## Results for crystals of four elements: maximum zone-centre phonon frequency without LO shift, volume per atom and band gap

We calculated the maximum zone-centre phonon frequency without LO shift, volume per atom and band gap of 14 crystals of four elements. The calculations used PBEsol and were run in VASP. The formula alone gives the mean atomic mass. No calculation was needed for it.

<table>
<tr><th>crystal</th><th>max. phonon at Γ, no LO shift (cm⁻¹)</th><th>mean atomic mass (u)</th><th>volume per atom (Å³)</th><th>band gap (eV)</th></tr>
<tr><td>AlInB2N4 (P-4m2)</td><td>1012</td><td>27.4</td><td>8.97</td><td>1.80</td></tr>
<tr><td>ZrTiGe2O6 (Fm-3m)</td><td>888</td><td>38.0</td><td>12.44</td><td>1.65</td></tr>
<tr><td>KNaTa2O6 (P4/mmm)</td><td>880</td><td>52.0</td><td>12.51</td><td>2.16</td></tr>
<tr><td>YAlCO (P6_3mc)</td><td>773</td><td>36.0</td><td>13.20</td><td>1.34</td></tr>
<tr><td>Sr2MgSO6 (Fm-3m)</td><td>770</td><td>32.8</td><td>10.60</td><td>2.23</td></tr>
<tr><td>Li2ZnGeO4 (C2/m)</td><td>598</td><td>27.0</td><td>8.93</td><td>2.60</td></tr>
<tr><td>HfMoCN (P4/mmm)</td><td>587</td><td>75.1</td><td>10.91</td><td>0.00</td></tr>
<tr><td>TiAlCoIr (P4mm)</td><td>417</td><td>81.5</td><td>13.05</td><td>0.00</td></tr>
<tr><td>CsRbPtCl6 (F-43m)</td><td>336</td><td>69.6</td><td>28.19</td><td>1.88</td></tr>
<tr><td>Zn2Cd2TeS3 (R3m)</td><td>326</td><td>72.4</td><td>23.93</td><td>0.00</td></tr>
<tr><td>HfTlCu3Se4 (P-43m)</td><td>282</td><td>98.8</td><td>25.42</td><td>1.62</td></tr>
<tr><td>CoPdPtRu (Pmmm)</td><td>234</td><td>115.4</td><td>13.41</td><td>0.00</td></tr>
<tr><td>GaIn2Sb2As (P3m1)</td><td>211</td><td>103.0</td><td>30.50</td><td>0.00</td></tr>
<tr><td>CsCdI2Br (Pmmm)</td><td>160</td><td>115.8</td><td>37.67</td><td>1.32</td></tr>
</table>

- Compare CoPdPtRu (mean atomic mass 115.4 u, band gap 0.00 eV) with CsCdI2Br (mean atomic mass 115.8 u, band gap 1.32 eV). The mean atomic masses nearly match, the band gaps do not.
- Crystals with a higher mean atomic mass mostly have a smaller band gap.
- An exception to the trend: CsRbPtCl6 has a higher mean atomic mass than YAlCO (69.6 u against 36.0 u), but a larger band gap (1.88 eV against 1.34 eV).
- The mean band gap is 2.00 eV for the 5 crystals that contain oxygen, and 0.74 eV for the others.